### Crystals that contain sulfur and their minimum direct gaps

We calculated the minimum direct gaps of 9 crystals that contain sulfur with PBEsol, using Quantum ESPRESSO, and the results are listed below. Before running these calculations, we relaxed all structures with PBE+D3(BJ). The mean atomic mass in the table is not a calculated result. It follows directly from the formula.

| crystal | minimum direct gap (eV) | mean atomic mass (u) |
|---|---|---|
| ZrS2 (P4_2/nmc) | 0.80 | 51.78 |
| SnS2 (CdI2 type) | 1.58 | 60.94 |
| Sn2SeS3 (Pmc2_1) | 0.76 | 68.76 |
| InS (C2/m) | 1.40 | 73.44 |
| WMoSeS3 (Cm) | 1.29 | 75.82 |
| Ga2In2Se3S (P3m1) | 0.34 | 79.76 |
| Mo4Te2Se3S3 (P3m1) | 0.64 | 81.01 |
| Mo4Te2Se3S3 (Pm) | 0.96 | 81.01 |
| MoTeS (R3m) | 1.24 | 85.20 |

Among these crystals, SnS2 has the largest minimum direct gap (1.58 eV) and Ga2In2Se3S the smallest (0.34 eV). Sorting by mean atomic mass does not bring any clear order into minimum direct gap for this set.

Compare Ga2In2Se3S and Mo4Te2Se3S3 (Pm). Their mean atomic mass is close (79.76 u versus 81.01 u), while their minimum direct gap is not (0.34 eV versus 0.96 eV). The mean minimum direct gap is 0.80 eV for the 5 crystals that contain selenium and 1.25 eV for all others.